# The distance to the site's neighbours, change in volume per atom and substitution energy of chromium-doped crystals

We calculated the distance to the site's neighbours, change in volume per atom and substitution energy of 11 chromium-doped crystals. The calculations used PET-OMat-S and were run in UPET 0.3.1.

```
crystal	crystal structure	defect	mean distance to neighbours (Å)	change in volume (%)	substitution energy (eV)
Pt2WMo	Pmm2	Cr-doped, cell of 32 atoms	2.77	-0.6	0.391
MnPd	CsCl type	Cr-doped, cell of 32 atoms	2.73	0.0	0.847
Ti2RuRe	Heusler	Cr-doped, cell of 32 atoms	2.70	-0.2	0.915
Re2B	I4/mcm	Cr-doped, cell of 24 atoms	2.68	-1.1	-0.644
TiAs	NiAs type	Cr-doped, −0.8% biaxial strain in the (0001) plane, cell of 36 atoms	2.56	-0.6	1.621
MnGa2Se4	I-4	Cr-doped, cell of 35 atoms	2.51	0.0	0.749
AlFeCo2	Heusler	Cr-doped, cell of 32 atoms	2.46	0.1	0.572
Mg3MnNi2	Fd-3m	Cr-doped, cell of 24 atoms	2.44	0.2	0.674
ZnS	zinc blende	Cr-doped, cell of 32 atoms	2.38	0.2	1.393
TaNbC2	P4/mmm	Cr-doped, cell of 32 atoms	2.19	-1.0	1.648
WMoN2	P3m1	Cr-doped, cell of 32 atoms	2.13	-1.4	-0.405
```

The substitution energy does not follow the distance to the site's neighbours in any clear way here. All defects here are neutral. The energies refer to exchange of atoms with the pure elements.